Below are calculated values of the maximum shift of a host atom, defect formation energy and outward shift of the neighbours for 16 chromium vacancies, obtained with PBEsol in VASP.

| crystal | crystal structure | defect | max. shift of a host atom (Å) | defect formation energy (eV) | mean outward shift of neighbours (Å) |
|---|---|---|---|---|---|
| MnCrO4 | Cmmm | Cr vacancy, cell of 23 atoms | 0.18 | 6.499 | 0.123 |
| CrHO2 | Cm | Cr vacancy, cell of 31 atoms | 0.23 | 3.909 | 0.157 |
| ZrCr2 | cubic Laves | Cr vacancy, cell of 23 atoms | 0.06 | 3.534 | -0.007 |
| MnCr2S4 | spinel | Cr vacancy, cell of 27 atoms | 0.14 | 3.238 | 0.116 |
| CrAuS2 | R-3m | Cr vacancy, cell of 31 atoms | 0.24 | 3.212 | 0.048 |
| MnCr2O4 | I4_1md | Cr vacancy, cell of 27 atoms | 0.26 | 3.153 | 0.197 |
| Cr2S3 | R-3 | Cr vacancy (site 3 of 3), cell of 29 atoms | 0.11 | 2.977 | -0.014 |
| MnCrB2 | Amm2 | Cr vacancy, cell of 23 atoms | 0.06 | 2.862 | -0.042 |
| NbCr2 | cubic Laves | Cr vacancy, cell of 23 atoms | 0.07 | 2.762 | -0.074 |
| CrCS | Pmn2_1 | Cr vacancy, cell of 23 atoms | 0.38 | 2.427 | 0.228 |
| Cr2AlC | P6_3/mmc | Cr vacancy, cell of 31 atoms | 0.08 | 2.000 | -0.075 |
| CrGeTe3 | – | Cr vacancy, sheet, cell of 29 atoms | 0.15 | 1.856 | 0.145 |
| CrCuS2 | R3m | Cr vacancy, +3% biaxial strain in the (0001) plane, cell of 27 atoms | 0.29 | 1.832 | 0.044 |
| CrCuSO | Pm | Cr vacancy (6-fold site), cell of 31 atoms | 0.41 | 1.685 | 0.170 |
| CrN | I4/mmm | Cr vacancy, cell of 31 atoms | 0.10 | 1.430 | 0.052 |
| CrB2 | P6/mmm | Cr vacancy, cell of 23 atoms | 0.04 | -0.036 | -0.037 |

The highest defect formation energy in the table belongs to the Cr vacancy in MnCrO4, at 6.499 eV, while the Cr vacancy in CrB2 has the lowest, at -0.036 eV. No consistent trend links the outward shift of the neighbours to the defect formation energy in these data. For the 4 crystals that contain manganese, the mean defect formation energy comes to 3.938 eV, and for the rest it comes to 2.299 eV. Defect energies are given for neutral defects, with the pure elements as the source and sink of atoms.